## Mean nearest-neighbour distance, density and formation energy of crystals of space group C2/m

This exercise uses 15 crystals of space group C2/m. Their mean nearest-neighbour distance, density and formation energy come from calculations with PBEsol in VASP. Unlike the other values, the mean atomic mass follows directly from the formula.

| crystal | mean nearest-neighbour distance (Å) | density (g/cm³) | mean atomic mass (u) | formation energy (eV/atom) |
|---|---|---|---|---|
| TaW6 | 2.73 | 19.1 | 183.43 | -0.06 |
| W5S8 | 2.39 | 9.0 | 90.44 | -0.61 |
| SnPb4S5 | 2.91 | 7.3 | 110.78 | -0.53 |
| Ni2AsP | 2.29 | 7.1 | 55.82 | -0.42 |
| AlGaSbAs | 2.73 | 6.0 | 73.35 | 0.00 |
| ZrTi5N6 | 2.09 | 5.9 | 34.55 | -1.92 |
| ZrTi2CrC4 | 2.13 | 5.8 | 35.87 | -0.57 |
| TiTa2Al9 | 2.70 | 5.8 | 54.38 | -0.36 |
| Sc6GaInN8 | 2.19 | 5.2 | 35.40 | -1.53 |
| ZnBeO2 | 1.66 | 4.3 | 26.60 | -1.82 |
| Sc3Al2N5 | 2.11 | 4.3 | 25.89 | -1.72 |
| NbV3S8 | 2.33 | 4.2 | 41.85 | -0.88 |
| Al5Ag | 2.82 | 4.1 | 40.46 | -0.01 |
| Li2LaAlO4 | 1.90 | 4.0 | 30.47 | -2.54 |
| MgTiO3 | 1.90 | 3.8 | 24.03 | -3.02 |

The density ranges from 3.8 g/cm³ for MgTiO3 to 19.1 g/cm³ for TaW6. As a rule, the mean atomic mass is higher in the crystals whose density is higher. The rule is not strict. The trend has exceptions. One is ZrTi5N6. Its density is 5.9 g/cm³, above the 4.2 g/cm³ of NbV3S8. But its mean atomic mass, 34.55 u, is lower than the 41.85 u of NbV3S8. NbV3S8 has heavier atoms than ZrTi5N6, yet it is less dense. The reason is the volume per atom, which is 16.41 Å³ for NbV3S8 and 9.77 Å³ for ZrTi5N6. Since density is mean atomic mass divided by this volume, the extra room decides the result.